Computed density and c-axis product of resistivity and mean free path of crystals of space group I4/mmm

We calculated density and c-axis product of resistivity and mean free path for 8 crystals of space group I4/mmm. The method was PBEsol. The program was the unnamed code. The results are listed below. The mean atomic mass follows directly from the formula of each crystal.

| crystal | mean atomic mass (u) | density (g/cm³) | c-axis product of resistivity and mean free path (×10⁻¹⁶ Ω m²) |
|---|---|---|---|
| TiIr3 | 156.1 | 18.3 | 8.47 |
| TaNi2 | 99.4 | 12.9 | 15.12 |
| RuMo2 | 97.7 | 10.9 | 6.16 |
| HfF2 | 72.2 | 9.8 | 5.22 |
| HfAl3 | 64.9 | 6.4 | 15.71 |
| LaN2 | 55.6 | 6.6 | 5.77 |
| YSi2 | 48.4 | 3.9 | 12.15 |
| TiAl2 | 33.9 | 3.5 | 13.79 |

The c-axis product of resistivity and mean free path ranges from 5.22 ×10⁻¹⁶ Ω m² for HfF2 to 15.71 ×10⁻¹⁶ Ω m² for HfAl3. No clear trend links density and c-axis product of resistivity and mean free path in these data.